### Bulk modulus and elastic constant C33 for crystals that contain selenium

We calculated the bulk modulus and elastic constant C33 for 11 crystals that contain selenium with PET-OMat-S+D3(BJ) in UPET, and the results are listed below.

| crystal | structure | bulk modulus (GPa) | C33 (GPa) |
|---|---|---|---|
| MgZn2CdSe4 | P3m1 | 55 | 97.16 |
| Mg3HgSeS3 | P3m1 | 55 | 86.99 |
| Hg5TeSe4 | I-4m2 | 46 | 54.62 |
| ZrHf2Se5S | P3m1 | 41 | 51.67 |
| Zr2HfSeS5 | P3m1 | 41 | 51.54 |
| LiGeBSe4 | I-4 | 36 | 50.55 |
| Hf2SeS3 | P3m1 | 42 | 50.25 |
| Zr3SnSe7S | P3m1 | 38 | 50.11 |
| AlGaIn2Se3S | P3m1 | 32 | 42.51 |
| In2TeSe | P3m1 | 27 | 35.25 |
| Ge2Sn2SeS7 | P3m1 | 40 | 32.60 |

As a general tendency, the bulk modulus is higher where the elastic constant C33 is higher. Here is one case that does not fit: the elastic constant C33 is 50.55 GPa for LiGeBSe4 and 32.60 GPa for Ge2Sn2SeS7, while the bulk modulus is 36 GPa for LiGeBSe4 and 40 GPa for Ge2Sn2SeS7, so LiGeBSe4 has the lower bulk modulus of the two. Of all the crystals in the table, MgZn2CdSe4 has the highest elastic constant C33, 97.16 GPa, and Ge2Sn2SeS7 has the lowest, 32.60 GPa.

These results don't tell us which crystals can be made in practice. Some of the crystals here exist only on paper.